Young's modulus and mean nearest-neighbour distance across crystals that contain titanium

Here is a table of 20 crystals that contain titanium with their Young's modulus and mean nearest-neighbour distance, all calculated with PET-OMAD-S in UPET 0.3.1.

| crystal | structure | Young's modulus (GPa) | mean nearest-neighbour distance (Å) |
|---|---|---|---|
| TiInAu2 | Heusler | 65.11 | 2.839 |
| Ti2TaNbAl4 | I4/mmm | 156.12 | 2.803 |
| Ti3WSi8 | Amm2 | 220.91 | 2.477 |
| TiTa2NbAl8 | Imm2 | 168.06 | 2.712 |
| HfTi2NbSi8 | Pm | 227.54 | 2.510 |
| TiMoSi | Fmmm | 244.53 | 2.532 |
| ZrHfTi2Si4 | Pmmm | 114.99 | 2.680 |
| Ti2W3 | C2/m | 164.27 | 2.691 |
| Zr2TiOs3 | P-3m1 | 251.66 | 2.730 |
| Hf3Ti | Cu3Au type | 59.54 | 3.064 |
| TiAlCu2 | Heusler | 134.20 | 2.579 |
| HfTiB4 | Immm | 510.47 | 1.992 |
| Ti2ZnCuSi4 | P-4m2 | 204.60 | 2.524 |
| TiNbCN | P4/mmm | 392.65 | 2.170 |
| TiVMoN3 | P3m1 | 339.42 | 2.069 |
| HfTiGe2 | R-3m | 136.63 | 2.593 |
| TiTaGe2 | R-3m | 154.74 | 2.566 |
| Zr5HfTi4Si6 | Amm2 | 182.55 | 2.680 |
| HfTi3CN | Amm2 | 304.12 | 2.107 |
| ZrTiSi2 | Pmn2_1 | 229.15 | 2.524 |

The mean nearest-neighbour distance and the Young's modulus broadly run in opposite directions here. A larger mean nearest-neighbour distance usually means a lower Young's modulus, though not in every case. Zr2TiOs3 and TiTaGe2 are a case where the trend breaks. Although Zr2TiOs3 has the larger mean nearest-neighbour distance, at 2.730 Å versus 2.566 Å, its Young's modulus is higher, at 251.66 GPa versus 154.74 GPa.

At the top end of the Young's modulus column sits HfTiB4 with 510.47 GPa. At the bottom end sits Hf3Ti with 59.54 GPa. Averaged over the 3 entries that contain nitrogen, the Young's modulus is 345.40 GPa, compared with 189.71 GPa for the remaining ones.